Here I collect 9 arsenic-doped crystals that contain germanium and give their maximum gap near the Fermi level, distance to the site's neighbours and substitution energy, each calculated with PBE using GPAW.

| crystal | crystal structure | defect | max. gap near the Fermi level (eV) | mean distance to neighbours (Å) | substitution energy (eV) |
|---|---|---|---|---|---|
| Ge4Se3S | – | As-doped, sheet, cell of 32 atoms | 0.948 | 2.569 | 1.5 |
| SiGe | Pmma | As-doped, cell of 32 atoms | 0.349 | 2.495 | 0.5 |
| Ge2SnTe2Se | P3m1 | As-doped, cell of 24 atoms | 0.359 | 2.611 | 0.5 |
| Si7Ge | Pm | As-doped, cell of 32 atoms | 0.288 | 2.453 | 0.4 |
| Si5Ge | C2/m | As-doped, cell of 24 atoms | 0.355 | 2.472 | 0.3 |
| GeS | – | As-doped, sheet, cell of 32 atoms | 1.105 | 2.619 | 1.6 |
| Si3Ge | P3m1 | As-doped, −1.5% biaxial strain in the (0001) plane, cell of 36 atoms | 0.244 | 2.434 | 0.5 |
| GeSe | – | As-doped, sheet, cell of 32 atoms | 1.386 | 2.506 | 1.4 |
| Si2Ge | Cm | As-doped, cell of 36 atoms | 0.261 | 2.460 | 0.5 |

Of all the crystals here, As-doped GeSe has the largest maximum gap near the Fermi level (1.386 eV), while As-doped Si3Ge has the smallest (0.244 eV). A larger distance to the site's neighbours usually goes with a larger maximum gap near the Fermi level here. As-doped Ge2SnTe2Se and As-doped GeSe go against this: with 2.611 Å against 2.506 Å, As-doped Ge2SnTe2Se has the larger distance to the site's neighbours, while its maximum gap near the Fermi level (0.359 eV) is smaller than that of As-doped GeSe (1.386 eV). Averaged over the 5 crystals that contain silicon, the maximum gap near the Fermi level is 0.299 eV, compared with 0.950 eV for the remaining crystals. I treat the defects as neutral and give their energies for exchange of atoms with the pure elements.